## Calculated mean nearest-neighbour distance, band gap and density for crystals that contain oxygen

The table lists the mean nearest-neighbour distance, band gap and density of 9 crystals that contain oxygen, calculated with PBEsol+U in SIESTA. The mean atomic mass is not a calculated result but follows from the formula.

```
crystal               mean nearest-neighbour distance (Å)  band gap (eV)  mean atomic mass (u)  density (g/cm³)
CaHfTiPbO6 (P-42c)                                   2.10            2.9                    57             7.53
Sr2LuFeO6 (Fm-3m)                                    2.07            0.6                    50             6.64
Sr4Zr2HfTiO12 (P4/m)                                 2.14            3.0                    48             5.95
Sr2TiSnO6 (I4/m)                                     2.10            2.9                    44             5.73
Sr2NiMoO6 (I4/m)                                     2.06            1.9                    43             5.83
GeO2 (rutile)                                        1.90            0.9                    35             5.98
ScAlCu2O4 (P-3m1)                                    1.89            2.0                    33             4.81
CrNiO4 (Pnma)                                        1.70            2.0                    29             4.18
MgO (rock salt)                                      2.12            4.4                    20             3.51
```

- On the whole, the band gap is larger where the mean nearest-neighbour distance is larger.
- Compare Sr2LuFeO6 and CrNiO4: the mean nearest-neighbour distance of Sr2LuFeO6 is larger (2.07 Å against 1.70 Å), but its band gap is smaller (0.6 eV against 2.0 eV).
- Sr4Zr2HfTiO12 has the largest mean nearest-neighbour distance in the table, 2.14 Å, and CrNiO4 the smallest mean nearest-neighbour distance, 1.70 Å.